### A comparison of Debye temperature and minimum optical phonon frequency in crystals that contain aluminium

Calculations with PBEsol in VASP provided the Debye temperature and minimum optical phonon frequency of 8 crystals that contain aluminium, which are presented in the following table.

```
crystal	structure	elastic Debye temperature (K)	min. optical phonon at Γ (cm⁻¹)
Al2O3	R-3	938.8	277
TiAl2	Cmmm	641.4	221
AlCu	NiAs type	433.2	159
AlNi2Cu	Pmm2	454.3	140
AlGaInN3	Imm2	555.9	127
Al3Cu	R-3m	421.2	118
Al2InSbAs2	I-4m2	289.5	58
Al6SbAs3P2	P3m1	385.5	39
```

The Debye temperature ranges from 289.5 K for Al2InSbAs2 to 938.8 K for Al2O3. In the majority of cases, the crystals of higher Debye temperature are also those of higher minimum optical phonon frequency. AlGaInN3 and AlCu go against this tendency. AlGaInN3 has the higher Debye temperature of the two (555.9 K against 433.2 K). Yet its minimum optical phonon frequency is lower: 127 cm⁻¹ against 159 cm⁻¹.

These calculations do not indicate whether each crystal can be produced. Some of the crystals considered exist only on paper.